For 9 crystals that contain oxygen, band gaps were calculated with PBE+D3 using ABINIT. The results are tabulated below. All structures had been relaxed with PBEsol before these calculations. Unlike the other columns, the mean atomic mass comes from the formula alone. With PBE+D3, calculated band gaps usually come out smaller than measured ones.

| crystal | band gap (eV) | mean atomic mass (u) |
|---|---|---|
| SiO2 (P3_221) | 5.85 | 20.03 |
| LiH2BrO (Cmcm) | 4.64 | 20.97 |
| KLi3GeO4 (P-1) | 3.71 | 21.84 |
| AlGaO3 (R3m) | 2.74 | 28.94 |
| MgZnO2 (P3m1) | 1.88 | 30.42 |
| LiIO3 (P6_3) | 3.30 | 36.37 |
| MgZn2CdO4 (P3m1) | 0.53 | 41.43 |
| ZnSnO3 (C2/m) | 0.84 | 46.42 |
| GaIn3O6 (R3) | 1.46 | 51.02 |

- Crystals with a higher mean atomic mass mostly have a smaller band gap.
- Against this tendency, GaIn3O6 has a higher mean atomic mass than MgZn2CdO4 (51.02 u against 41.43 u) and still a larger band gap (1.46 eV against 0.53 eV).
- The largest band gap is found for SiO2 and the smallest band gap for MgZn2CdO4, at 5.85 eV and 0.53 eV.